### Crystals that contain zinc: band gap, mean nearest-neighbour distance, maximum atomic spin moment and formation energy

The following table gives the band gap, mean nearest-neighbour distance, maximum atomic spin moment and formation energy of 7 crystals that contain zinc. The values are results of PBEsol calculations carried out in VASP.

| crystal | band gap (eV) | mean nearest-neighbour distance (Å) | max. spin moment of an atom (μB) | formation energy (eV/atom) |
|---|---|---|---|---|
| Ba2MnZnO4 (P4/mmm) | 0.00 | 2.1064 | 3.3 | -2.0011 |
| ZnCo2Ni (P4/mmm) | 0.00 | 2.4528 | 1.5 | 0.0249 |
| MnZnSe2 (Cm) | 1.00 | 2.4398 | 4.1 | -0.4733 |
| CeZn2In3Rh (P-4m2) | 0.00 | 2.7862 | 0.5 | -0.3365 |
| Zn2Ni5Cu (I4/mmm) | 0.00 | 2.4878 | 0.3 | -0.1173 |
| Zn2CoO3 (Imm2) | 0.00 | 1.9518 | 2.4 | -1.1734 |
| ZnCrTe2 (Pmmm) | 0.00 | 2.8050 | 3.4 | 0.0218 |

Sorting the table by mean nearest-neighbour distance shows the formation energy increasing for the most part. The tendency fails for CeZn2In3Rh relative to ZnCo2Ni: the mean nearest-neighbour distance is larger for CeZn2In3Rh (2.7862 Å, as against 2.4528 Å), whereas the formation energy is lower (-0.3365 eV/atom, as against 0.0249 eV/atom). No crystal in the table exceeds ZnCo2Ni in formation energy (0.0249 eV/atom), and none falls below Ba2MnZnO4 (-2.0011 eV/atom).